## Films with (001) faces and their calculated work function, surface energy and density of states near the Fermi level

Calculated values of the work function, surface energy and density of states near the Fermi level are reported here for 10 films with (001) faces. All calculations used LDA as implemented in VASP 6.6.1.

| crystal | crystal structure | film | work function (eV) | surface energy (J/m²) | DOS within 0.2 eV of the Fermi level (states/eV per atom) |
|---|---|---|---|---|---|
| CuS(001) | Cmcm | 5.3 Å | 5.76 | 0.50 | 1.0 |
| PdSe2(001) | Pa-3 | 6.1 Å | 5.21 | 0.43 | 0.3 |
| VO2(001) | rutile | 8.2 Å | 5.02 | 1.50 | 0.5 |
| PtGe(001) | Pnma | 9.1 Å | 4.95 | 1.47 | 0.4 |
| Ni2SiGe(001) | P2_1 | 13.7 Å | 4.78 | 1.02 | 0.4 |
| MgAg2(001) | Immm | 13.3 Å | 4.56 | 1.42 | 0.3 |
| W(001) | bcc | 7.9 Å | 4.44 | 4.44 | 1.2 |
| VSi2(001) | Fddd | 12.5 Å | 4.43 | 2.35 | 0.7 |
| Hf2Ta3(001) | C2/m | 8.7 Å | 3.83 | 2.47 | 1.2 |
| LiZn(001) | Fd-3m | 4.5 Å | 3.47 | 1.01 | 0.4 |

- As a rule, though not without exception, the crystals with a higher density of states near the Fermi level also show a higher surface energy.
- CuS(001) and PtGe(001) run against this tendency. The density of states near the Fermi level of CuS(001) is higher (1.0 states/eV per atom against 0.4 states/eV per atom), yet its surface energy is lower (0.50 J/m² against 1.47 J/m²).
- A further exception concerns LiZn(001) and MgAg2(001). LiZn(001) has the higher density of states near the Fermi level (0.4 states/eV per atom against 0.3 states/eV per atom), yet its surface energy (1.01 J/m²) is lower than that of MgAg2(001) (1.42 J/m²).
- Among the crystals listed, W(001) has the highest surface energy (4.44 J/m²) and PdSe2(001) the lowest (0.43 J/m²).